Calculated density, maximum atomic spin moment and volume per atom of crystals that contain arsenic

This table collects density, maximum atomic spin moment and volume per atom for 6 crystals that contain arsenic, all obtained from PBEsol calculations in VASP.

```
crystal	structure	density (g/cm³)	max. spin moment of an atom (μB)	volume per atom (Å³)
ErMn2AlAs	I4mm	7.743	2.432	16.257
NbMnAs2	P-3m1	7.826	2.250	15.790
MnAs2O4	P4_2/mbc	4.238	4.403	15.044
CoRhAs	P-62m	9.794	1.107	13.381
Fe6Ni2AsP3	Pm	7.865	1.645	10.914
CrInAsO6	P312	6.090	2.103	10.232
```

As a rule, the density is lower for the crystals whose maximum atomic spin moment is larger. The tendency does not hold for ErMn2AlAs and CrInAsO6. Although ErMn2AlAs has the larger maximum atomic spin moment, 2.432 μB against 2.103 μB, its density of 7.743 g/cm³ is higher than the 6.090 g/cm³ of CrInAsO6. The density ranges from 4.238 g/cm³ for MnAs2O4 to 9.794 g/cm³ for CoRhAs.